**Lattice parameter a and elastic constant C33 of crystals of space group P4mm that contain nickel**

Using LAMMPS 22 Jul 2025 with MEAM, the lattice parameter a and elastic constant C33 were calculated for 7 crystals of space group P4mm that contain nickel. The table shows the results. Only the formula is needed for the mean atomic mass, so it does not depend on the calculations.

```
crystal     mean atomic mass (u)  a (Å)  C33 (GPa)
MnFeCo3Ni3                    58   3.54        273
Mn3Co3Ni4                     58   2.53        243
MnFeNi2                       57   2.52        220
CrFeNi2                       56   2.52        224
Fe4CoNi3                      57   2.49        244
Fe3Co3Ni4                     58   2.48        304
FeCoNi2                       58   2.47        275
```

The elastic constant C33 ranges from 220 GPa for MnFeNi2 to 304 GPa for Fe3Co3Ni4. On the whole, the mean atomic mass is higher where the elastic constant C33 is higher. Against this tendency, CrFeNi2 has a higher elastic constant C33 than MnFeNi2 (224 GPa against 220 GPa) and still a lower mean atomic mass (56 u against 57 u).